## Calculated formation energy and mean nearest-neighbour distance of crystals that contain gallium

For 13 crystals that contain gallium, the table gives the formation energy and mean nearest-neighbour distance. The calculations used PBEsol as implemented in VASP 6.6.1.

| crystal | formation energy (eV/atom) | mean nearest-neighbour distance (Å) |
|---|---|---|
| Al7Ga (P4/mmm) | 0.00 | 2.8281 |
| GaIn4BAs6 (Cm) | -0.05 | 2.4253 |
| AlGa3GeSb2Te (Cm) | -0.13 | 2.5283 |
| Ga3InSb2As2 (Pm) | -0.16 | 2.5268 |
| Ga3AsPN (P3m1) | -0.18 | 2.1699 |
| Ga5InSb3P3 (Pm) | -0.19 | 2.4435 |
| Al2Ga4As5N (P3m1) | -0.22 | 2.3249 |
| Ga6Cu2As3PTe4 (Fmm2) | -0.27 | 2.4629 |
| Al3Ga3As2PN3 (P31m) | -0.31 | 2.0516 |
| Ga2AsP (P3m1) | -0.34 | 2.3817 |
| Al5Ga3Au4 (P-43m) | -0.38 | 2.5957 |
| AlGa2AsP2 (P3m1) | -0.41 | 2.3727 |
| ScGaTl2Se4 (P2/m) | -0.80 | 2.7910 |

The mean nearest-neighbour distance ranges from 2.0516 Å for Al3Ga3As2PN3 to 2.8281 Å for Al7Ga. The mean nearest-neighbour distance and the formation energy show no clear relation in this table.